# Crystals of space group P6/mmm that contain boron: lattice parameter c and density of states near the Fermi level

This table collects 7 crystals of space group P6/mmm that contain boron together with their lattice parameter c and density of states near the Fermi level. The values come from calculations with optB88-vdW, run in CP2K. Unlike the other columns, the mean atomic mass is not calculated from the crystal structure but from the formula alone.

```
crystal,mean atomic mass (u),c (Å),DOS within 0.2 eV of the Fermi level (states/eV per atom)
VB2,24.2,3.05,0.42
NbB2,38.2,3.38,0.36
TaB2,67.5,3.35,0.35
TiB2,23.2,3.25,0.14
AlB2,16.2,3.30,0.13
ZrB2,37.6,3.56,0.10
HfB2,66.7,3.50,0.10
```

The largest lattice parameter c belongs to ZrB2 (3.56 Å), and the smallest to VB2 (3.05 Å). The density of states near the Fermi level and the lattice parameter c tend to move in opposite directions: where the density of states near the Fermi level is higher, the lattice parameter c is mostly smaller. Here is one case that does not fit: the density of states near the Fermi level is 0.36 states/eV per atom for NbB2 and 0.14 states/eV per atom for TiB2, while the lattice parameter c is 3.38 Å for NbB2 and 3.25 Å for TiB2, so NbB2 has the larger lattice parameter c of the two.